Each of the 7 sheets that contain germanium in the table was calculated with r2SCAN+D3(BJ) in the unnamed plane-wave code, and the rows give the resulting electron affinity and minimum direct gap.

```
crystal          form  electron affinity (eV)  minimum direct gap (eV)
GeSnS4   single layer                    4.33                      1.9
GeSbTe3      2 layers                    4.19                      0.9
TiGeTe6      2 layers                    4.38                      0.5
InGeTe3      2 layers                    4.36                      1.1
GeBiTe3      4 layers                    4.33                      0.8
Ge3As2P  single layer                    3.76                      2.0
GeAsSe   single layer                    3.66                      2.3
```

As a rule, where the minimum direct gap is larger, the electron affinity is smaller. The minimum direct gap of GeSnS4 is larger than that of GeSbTe3, 1.9 eV compared with 0.9 eV, and still its electron affinity is larger: 4.33 eV for GeSnS4, 4.19 eV for GeSbTe3.

No crystal here exceeds TiGeTe6 in electron affinity, which reaches 4.38 eV, and none falls below GeAsSe, which comes to 3.66 eV. Averaged over the 4 crystals that contain tellurium, the electron affinity is 4.32 eV, and over the remaining ones it is 3.92 eV.